Calculated distance to the site's neighbours and change in volume per atom of point defects in crystals that contain rubidium

The table lists the distance to the site's neighbours and change in volume per atom of 12 point defects in crystals that contain rubidium, calculated with PBEsol in GPAW 26.7.0.

```
crystal,crystal structure,defect,mean distance to neighbours (Å),change in volume (%)
RbVF3,cubic perovskite,"Sn-doped, cell of 40 atoms",2.241,5.26
Rb2MnF4,I4/mmm,"Au-doped, cell of 28 atoms",2.390,5.68
Rb2TeSe4,C2/m,16.7% Nb,2.490,3.47
Cs3RbF4,Pm-3m,"Ba-doped, cell of 32 atoms",2.612,3.47
Rb3InS3,C2/m,"Pb-doped, cell of 28 atoms",2.642,1.89
RbZn4As3,P4/mmm,"Sb-doped, cell of 32 atoms",2.734,1.48
RbMgH3,cubic perovskite,"K-doped, cell of 40 atoms",2.843,-0.84
RbKH2,P4/mmm,"Cs-doped, cell of 32 atoms",3.049,2.11
Rb3Au3Sb2,R-3m,"Pb-doped, cell of 32 atoms",3.140,-0.35
RbCl,Cmmm,"6.25% Ba, −1.2% biaxial strain in the (110) plane",3.246,1.05
RbAu,CsCl type,25% Pt,3.438,-4.38
RbI,CsCl type,"Cs-doped, cell of 32 atoms",3.821,0.78
```

Crystals with a larger distance to the site's neighbours generally have a smaller change in volume per atom. Although RbCl with 6.25% Ba has a larger distance to the site's neighbours than K-doped RbMgH3 (3.246 Å and 2.843 Å), its change in volume per atom of 1.05 % is larger than the −0.84 % of K-doped RbMgH3.